Below are calculated band gap and effective electron mass for 8 crystals of space group R-3m that contain nitrogen. Method: r2SCAN, program: VASP.

| crystal | band gap (eV) | electron mass (mₑ) |
|---|---|---|
| KN3 | 4.7 | 1.049 |
| ZnCN2 | 2.5 | 0.668 |
| Y2ScGaN4 | 1.0 | 0.347 |
| Ge3Sn3N8 | 0.9 | 0.156 |
| Sc5Al3N8 | 0.8 | 0.360 |
| Y6ScInN8 | 0.8 | 0.339 |
| Y6ScGaN8 | 0.7 | 0.295 |
| Y6ScAlN8 | 0.6 | 0.260 |

The largest effective electron mass belongs to KN3 (1.049 mₑ), the smallest to Ge3Sn3N8 (0.156 mₑ). Band gap and effective electron mass tend to move together here. The crystals with a larger band gap mostly show a larger effective electron mass.

Ge3Sn3N8 and Y6ScGaN8 go against this. Ge3Sn3N8 has the larger band gap of the two (0.9 eV against 0.7 eV), yet its effective electron mass is smaller: 0.156 mₑ against 0.295 mₑ. Splitting the table: 5 crystals contain scandium, and their mean effective electron mass is 0.320 mₑ, against 0.624 mₑ for the remaining ones. The series Y6ScAlN8 0.260 mₑ, Y6ScGaN8 0.295 mₑ, Y6ScInN8 0.339 mₑ swaps one element for the next one down the group, and the effective electron mass climbs every time.

These results don't show whether each crystal can be made. Some have only been described on paper.